This table contains the Debye temperature, elastic constant C12 and mean nearest-neighbour distance of 11 crystals of space group R3. All values were obtained from calculations with r2SCAN in the unnamed code.

```
crystal	elastic Debye temperature (K)	C12 (GPa)	mean nearest-neighbour distance (Å)
Co4SiGe3	487	130	2.33
Si13C	701	55	2.20
AlGa3O6	698	182	1.90
Si13Ge	622	51	2.36
La4Y2O9	329	136	2.34
ScAl2GaO6	771	174	1.90
NaLiNb2O6	450	112	1.96
LaScFeBiO6	426	122	2.08
AlGa2InO6	607	173	1.93
Zn6Se5S	288	51	2.40
Sc2AlBiO6	504	150	2.00
```

A tendency can be observed for the mean nearest-neighbour distance to be smaller in crystals whose elastic constant C12 is higher, though not without exceptions. The tendency does not hold for La4Y2O9 and NaLiNb2O6. The elastic constant C12 is 136 GPa for La4Y2O9 and 112 GPa for NaLiNb2O6, but the mean nearest-neighbour distance of La4Y2O9, 2.34 Å, is larger than the 1.96 Å of NaLiNb2O6.

It should be borne in mind that these calculations cannot show whether every crystal considered here can be made. Some are known only as hypothetical structures.